## Band gap and effective hole mass of crystals that contain germanium: calculated values

For 10 crystals that contain germanium, the band gap and effective hole mass were calculated with revTPSS using VASP, and the values are given below. The structures used here had been relaxed beforehand with r2SCAN. Unlike the other columns, the mean atomic mass follows directly from the formula.

| crystal | structure | band gap (eV) | hole mass (mₑ) | mean atomic mass (u) |
|---|---|---|---|---|
| Si7Ge3 | Imm2 | 0.450 | 0.186 | 41 |
| Si15Ge | Amm2 | 0.530 | 0.220 | 31 |
| Zn4SiGeSn2N8 | P1 | 1.160 | 0.407 | 44 |
| ZrGeO4 | Pmmn | 1.319 | 1.361 | 38 |
| Si2GePbO8 | P3m1 | 1.559 | 2.729 | 39 |
| GeSnO4 | Pnc2 | 1.573 | 2.011 | 43 |
| La3GeN3O2 | Fmm2 | 1.909 | 1.078 | 63 |
| YNbSiGeO8 | I-4m2 | 2.916 | 3.063 | 34 |
| SiGeO4 | I4_1md | 3.371 | 1.232 | 27 |
| Mg2SiGeO6 | Cc | 3.572 | 2.308 | 25 |

Where the band gap is larger, the effective hole mass is mostly larger too. This tendency is not followed by SiGeO4 and Si2GePbO8. Although SiGeO4 has the larger band gap (3.371 eV, compared with 1.559 eV for Si2GePbO8), its effective hole mass of 1.232 mₑ is smaller than the 2.729 mₑ of Si2GePbO8. Averaged over the 7 crystals that contain oxygen, the effective hole mass is 1.969 mₑ, while the remaining crystals average 0.271 mₑ.